## Crystals of space group Cmcm that contain platinum: computed formation energy and lattice parameter b

The table lists formation energy and lattice parameter b for 14 crystals of space group Cmcm that contain platinum, calculated at the PET-OMat-S level with UPET.

<table>
<tr><th>crystal</th><th>formation energy (eV/atom)</th><th>b (Å)</th></tr>
<tr><td>Au2Pt</td><td>0.024</td><td>11.96</td></tr>
<tr><td>FeCo6Pt</td><td>-0.015</td><td>10.17</td></tr>
<tr><td>Fe2CoPt</td><td>-0.070</td><td>8.61</td></tr>
<tr><td>FeNi6Pt</td><td>-0.071</td><td>10.15</td></tr>
<tr><td>FePd6Pt</td><td>-0.075</td><td>11.07</td></tr>
<tr><td>Na2PtAs2</td><td>-0.415</td><td>13.74</td></tr>
<tr><td>Pt3Ge2</td><td>-0.432</td><td>12.38</td></tr>
<tr><td>Pt3SiGe</td><td>-0.564</td><td>12.16</td></tr>
<tr><td>Pt3Si2</td><td>-0.670</td><td>12.23</td></tr>
<tr><td>SrIn2Pt</td><td>-0.677</td><td>11.01</td></tr>
<tr><td>ScZnPt</td><td>-0.938</td><td>9.36</td></tr>
<tr><td>CePt</td><td>-1.079</td><td>11.09</td></tr>
<tr><td>ZrPt</td><td>-1.108</td><td>10.38</td></tr>
<tr><td>LaPt</td><td>-1.182</td><td>11.17</td></tr>
</table>

The formation energy of Au2Pt, 0.024 eV/atom, is the highest formation energy listed, while that of LaPt, -1.182 eV/atom, is the lowest formation energy. No clear link between formation energy and lattice parameter b appears among these crystals. Averaged over the 4 crystals that contain iron, the formation energy is -0.058 eV/atom, compared with -0.704 eV/atom for the rest.